For 8 single layers, the electron affinity and energy above the bulk were calculated with r2SCAN+rVV10 in VASP 6.6.1, and the results are collected in the following table.

```
crystal  electron affinity (eV)  energy above the bulk (J/m²)
MgH2O2                    0.765                          0.59
MoO3                      6.671                          0.41
MoSe2                     4.014                          0.36
CoSbS3                    5.120                          0.34
Ti3SnS8                   6.332                          0.31
Bi2Te3                    4.344                          0.29
TiGeO3                    4.120                          0.25
PbIF                      4.134                          0.25
```

No clear relation between the energy above the bulk and the electron affinity can be discerned in this table.